Calculated minimum optical phonon frequency, elastic constant C11 and formation energy of crystals of three elements

Below you will find 13 crystals of three elements, each with its minimum optical phonon frequency, elastic constant C11 and formation energy. These numbers were calculated, not measured: the method is PBE, and the program is VASP 6.6.1.

```
crystal,structure,min. optical phonon at Γ (cm⁻¹),C11 (GPa),formation energy (eV/atom)
Hf2CO,R-3m,132.41,377,-1.79
Zn3Ga2O6,R3m,56.44,217,-1.59
CsHgSb,P6_3/mmc,23.92,49,-0.39
Zr2CuOs,P4/mmm,116.58,244,-0.34
Ta2Nb3N5,P-6m2,89.39,597,-1.17
Sc2AlAg,F-43m,114.01,61,-0.08
Sc2InN3,P-3m1,112.21,373,-1.16
Al5InP6,P31m,85.68,141,-0.56
Ni2PdSn,Heusler,146.52,153,-0.23
YGaN2,P4/mmm,-256.94,303,-0.64
Ag3IBr2,P-3m1,17.95,49,-0.35
Hf3CN2,P-3m1,97.96,481,-1.55
MgHgSe2,P3m1,34.33,65,-0.71
```

- The 4 crystals that contain nitrogen have a mean elastic constant C11 of 438 GPa. For the others, the mean is 151 GPa.
- As a general tendency, the formation energy is lower where the elastic constant C11 is higher.
- The trend is not followed by Zr2CuOs and MgHgSe2. The elastic constant C11 of Zr2CuOs is higher (244 GPa, against 65 GPa for MgHgSe2), while the formation energy of Zr2CuOs, at -0.34 eV/atom, is higher than the -0.71 eV/atom of MgHgSe2.
- Sc2InN3 and Zn3Ga2O6 are another exception: Sc2InN3 has the higher elastic constant C11 (373 GPa against 217 GPa), yet its formation energy is higher than that of Zn3Ga2O6 (-1.16 eV/atom against -1.59 eV/atom).

When reading the phonon frequencies, keep one rule in mind. Negative values are really imaginary frequencies, and their presence shows that the structure is not stable in this form.